Table of work function, density of states near the Fermi level and surface energy for films that contain zirconium

This section reports the work function, density of states near the Fermi level and surface energy of 6 films that contain zirconium. The values were calculated with the unnamed plane-wave code, using r2SCAN+SOC.

```
crystal        crystal structure    film  work function (eV)  DOS within 0.2 eV of the Fermi level (states/eV per atom)  surface energy (J/m²)
ZrB2(10-11)               P6/mmm  12.9 Å                4.10                                                       0.20                    2.9
ZrHfC2(110)               P4/mmm   9.4 Å                3.97                                                       0.12                    1.8
Zr2WSi2(100)              P4/mbm  10.0 Å                3.89                                                       0.71                    2.7
Zr2TaGe2(100)             P4/mbm   6.9 Å                3.77                                                       0.90                    2.5
Zr2S(11-20)            CdI2 type   7.0 Å                3.31                                                       0.91                    1.7
ZrN(001)               rock salt   9.1 Å                1.92                                                       0.47                    1.6
```

- Of the crystals listed, ZrB2(10-11) has the highest surface energy, 2.9 J/m², and ZrN(001) has the lowest surface energy, 1.6 J/m².
- The work functions roughly follow the surface energies, with the larger work functions found mostly among the crystals of higher surface energy.
- A counterexample is Zr2WSi2(100), whose surface energy (2.7 J/m²) is higher than that of ZrHfC2(110) (1.8 J/m²) but whose work function (3.89 eV) is smaller than the value for ZrHfC2(110) (3.97 eV).